Here is what I got for 6 zinc-doped crystals that contain selenium. The table lists their maximum gap near the Fermi level and change in volume per atom, all calculated with r2SCAN+rVV10 in the unnamed code.

```
crystal      crystal structure                      defect  max. gap near the Fermi level (eV)  change in volume (%)
InSe                       R3m  Zn-doped, cell of 28 atoms                                0.28                -3.368
BiSb5Te6Se3                 Cm  Zn-doped, cell of 30 atoms                                0.49                -1.672
CdSe                  wurtzite  Zn-doped, cell of 36 atoms                                1.11                -1.302
GeSe                      Pnma  Zn-doped, cell of 32 atoms                                1.15                 0.833
SrYCuSe3                  Cmcm  Zn-doped, cell of 36 atoms                                1.39                 0.478
CuBSe2                   I-42d  Zn-doped, cell of 40 atoms                                1.60                 0.691
```

Zn-doped GeSe has the largest change in volume per atom in the table at 0.833 %, and Zn-doped InSe has the smallest change in volume per atom at -3.368 %. I see a tendency for a larger maximum gap near the Fermi level to come with a larger change in volume per atom, with a few entries that don't follow it. One case that doesn't fit is Zn-doped SrYCuSe3 compared with Zn-doped GeSe. The maximum gap near the Fermi level of Zn-doped SrYCuSe3 is 1.39 eV and that of Zn-doped GeSe is 1.15 eV, but the change in volume per atom of Zn-doped SrYCuSe3 (0.478 %) is smaller than the 0.833 % of Zn-doped GeSe.